We report the maximum gap near the Fermi level and defect formation energy of 9 point defects in crystals that contain carbon. All values were computed with PBE in ABINIT 10.8.3.

```
crystal	crystal structure	defect	max. gap near the Fermi level (eV)	defect formation energy (eV)
SnC	wurtzite	Sn-on-C antisite, cell of 36 atoms	0.35	1.311
SiC2	P3m1	C vacancy (site 1 of 4), −1.2% biaxial strain in the (0001) plane, cell of 23 atoms	0.34	1.826
VGaC2	R3m	C vacancy (next to 1 Ga and 3 V), cell of 27 atoms	0.31	1.486
SiCO4	C222_1	O vacancy (site 2 of 2), cell of 23 atoms	5.88	4.126
Zn3CS	R32	S vacancy, cell of 29 atoms	1.00	2.945
Si5SnC6	P3m1	C-on-Si antisite (site 4 of 5), cell of 36 atoms	0.62	4.024
Li2CO3	C2/c	Li vacancy, cell of 35 atoms	5.08	4.699
HfSiC2	P3m1	C-on-Si antisite (site 2 of 3), cell of 36 atoms	0.55	4.966
SiC	P6_3mc	C-on-Si antisite (site 1 of 2), +4.5% biaxial strain in the (0001) plane, cell of 32 atoms	1.67	5.046
```

Among these crystals, the maximum gap near the Fermi level is largest for the O vacancy in SiCO4 (5.88 eV). It is smallest for the C vacancy in VGaC2 (0.31 eV). We observe a positive trend between the maximum gap near the Fermi level and the defect formation energy. Exceptions may occur. The O vacancy in SiCO4 and the C-on-Si antisite in HfSiC2 form an exception. The O vacancy in SiCO4 leads in maximum gap near the Fermi level, with 5.88 eV against 0.55 eV. Its defect formation energy is lower nonetheless, with 4.126 eV against 4.966 eV.

We consider neutral defects only. Their energies assume exchange of atoms with the pure elements.